Calculations with PBE in CP2K 2026.2 give the formation energies shown here. The set holds 13 crystals of space group P2/m. One column is different. The mean atomic mass comes from the formula, not from the calculations.

```
crystal       mean atomic mass (u)  formation energy (eV/atom)
Hg4Te2SeS                      146                     −0.0141
Cu5Pt3                         113                     −0.1161
Ni3Cu3Ir2                       94                      0.0869
Zr2Ti2Al3Ga                     54                     −0.4099
TaNbO5                          51                     −2.7578
CoNi2IrSi8                      49                     −0.3712
TiNi2MoSi4                      47                     −0.3764
TaVO5                           45                     −2.4930
Zr5TiV2C4N4                     44                     −1.1955
YScAlInN4                       41                     −1.0609
Zr3Ti3V2C4N4                    39                     −1.1810
Sc3InN4                         38                     −1.3817
ZrTi2N3                         38                     −1.7370
```

At the top of the range is Ni3Cu3Ir2, with the highest formation energy: 0.0869 eV/atom. At the bottom is TaNbO5, with −2.7578 eV/atom. There is a tendency here. Crystals with a higher mean atomic mass mostly show a higher formation energy too. TaNbO5 goes against this. Its mean atomic mass is higher than that of YScAlInN4, 51 u against 41 u. Yet its formation energy is lower: −2.7578 eV/atom against −1.0609 eV/atom. Another case goes against the trend. Compare TaVO5 with Zr3Ti3V2C4N4. For mean atomic mass, TaVO5 leads with 45 u, while Zr3Ti3V2C4N4 has 39 u. For formation energy, the order does not follow: TaVO5 has −2.4930 eV/atom, Zr3Ti3V2C4N4 has −1.1810 eV/atom, so the value for TaVO5 is lower. A mean formation energy of −0.2202 eV/atom holds for the 3 crystals that contain nickel. The remaining crystals average −1.2347 eV/atom. These results say nothing about whether the crystals can all be made. Some are known only on paper.